A comparison of formation energy, density and mean nearest-neighbour distance in crystals that contain carbon

Listed below are the formation energy, density and mean nearest-neighbour distance of 10 crystals that contain carbon, as obtained from calculations at the PBE level with VASP 6.6.1. The mean atomic mass given in the table is not a calculated quantity. It follows directly from the chemical formula.

| crystal | structure | formation energy (eV/atom) | mean atomic mass (u) | density (g/cm³) | mean nearest-neighbour distance (Å) |
|---|---|---|---|---|---|
| GeSnPb6C4 | C2 | 1.177 | 124 | 8.4 | 2.4414 |
| LuYIr6C4 | P6/mmm | 0.104 | 122 | 15.5 | 2.3535 |
| Ta3WC2N2 | Cm | -0.661 | 97 | 14.7 | 2.2184 |
| W2MoC3 | R32 | -0.198 | 83 | 13.2 | 2.2033 |
| WMoC | R3m | -0.067 | 97 | 13.0 | 2.1227 |
| Fe8CN | Fm-3m | 0.042 | 47 | 7.2 | 2.0495 |
| NbGaC2 | P6_3mc | 0.298 | 47 | 5.6 | 2.0280 |
| MoSiC2 | P6_3mc | 0.252 | 37 | 5.2 | 1.9368 |
| YPdC2 | Amm2 | -0.249 | 55 | 6.6 | 1.8770 |
| MgMnC2O6 | R-3 | -1.770 | 20 | 3.3 | 1.4726 |

The largest mean nearest-neighbour distance in the table belongs to GeSnPb6C4, with 2.4414 Å. At the other end of the range lies MgMnC2O6, with 1.4726 Å. In the majority of cases, the crystals of larger mean nearest-neighbour distance are also those of higher mean atomic mass. Fe8CN and YPdC2 go against this tendency. Fe8CN has the larger mean nearest-neighbour distance of the two (2.0495 Å against 1.8770 Å). Yet its mean atomic mass is lower: 47 u against 55 u.